**Crystals that contain indium: volume per atom and density**

MACE 0.3.16 calculations with MACE-MPA-0 provided the volume per atom and density of the 17 crystals that contain indium in the table. The column of mean atomic mass depends only on the formula of each crystal, not on the calculations.

| crystal | mean atomic mass (u) | volume per atom (Å³) | density (g/cm³) |
|---|---|---|---|
| InP3O9 (Cc) | 27 | 13.99 | 3.211 |
| ScInS3 (Cm) | 51 | 22.06 | 3.853 |
| Mg2InAgSe4 (Cm) | 73 | 28.09 | 4.339 |
| AlGa2In2As5 (P1) | 77 | 25.93 | 4.936 |
| In2CdSe4 (P-42m) | 94 | 30.81 | 5.066 |
| Ga4InAs5 (I-4) | 77 | 24.85 | 5.133 |
| InCuSe2 (Pmn2_1) | 84 | 25.59 | 5.456 |
| Ga3In3As4N2 (Pm) | 73 | 21.43 | 5.690 |
| Y2Sc2InN5 (C2/m) | 45 | 13.13 | 5.725 |
| In3As2N (Cmc2_1) | 85 | 23.95 | 5.875 |
| Ga4InBN6 (P3m1) | 41 | 11.34 | 5.962 |
| CrIn2O4 (spinel) | 49 | 13.68 | 5.994 |
| InCu3O2 (Pmma) | 56 | 15.50 | 6.025 |
| InCu7O4 (P2/m) | 52 | 14.24 | 6.059 |
| Ga3In4BN8 (Pm) | 49 | 12.89 | 6.372 |
| La6In8ICl (I4/m) | 120 | 29.38 | 6.762 |
| InAu2N (P4/mmm) | 131 | 22.82 | 9.510 |

In general, the mean atomic mass is higher where the volume per atom is larger. Contrary to this tendency, the mean atomic mass of Mg2InAgSe4 (73 u) is lower than that of InAu2N (131 u), even though the volume per atom of Mg2InAgSe4 (28.09 Å³) is larger than that of InAu2N (22.82 Å³).

The 3 crystals that contain selenium have a mean volume per atom of 28.16 Å³, the others a mean of 18.94 Å³. In2CdSe4 has the largest volume per atom in the table, 30.81 Å³. The smallest value, 11.34 Å³, belongs to Ga4InBN6.